A table of mean nearest-neighbour distance, energy above the bulk and band gap for sheets that contain phosphorus

The table below lists the mean nearest-neighbour distance, energy above the bulk and band gap of 9 sheets that contain phosphorus, calculated with r2SCAN+rVV10 in VASP.

```
crystal            form  mean nearest-neighbour distance (Å)  energy above the bulk (J/m²)  band gap (eV)
MoPI       single layer                                2.558                          0.85          0.000
FeCoPI         2 layers                                2.227                          0.62          0.000
BP             3 layers                                1.847                          0.35          0.415
MnPS3          2 layers                                2.143                          0.27          0.813
PbPTe3     single layer                                2.576                          0.24          1.337
CrPS4          2 layers                                2.099                          0.30          1.339
SnPS3          2 layers                                2.201                          0.25          1.808
AgBiP2Se6  single layer                                2.327                          0.26          1.839
MgSnP2S6   single layer                                2.178                          0.23          2.128
```

In most cases a crystal with a higher energy above the bulk than another has a smaller band gap. Not every pair follows this. For AgBiP2Se6 and PbPTe3 the energy above the bulk is 0.26 J/m² and 0.24 J/m², and the band gap is 1.839 eV and 1.337 eV, so AgBiP2Se6 has the higher energy above the bulk but the larger band gap.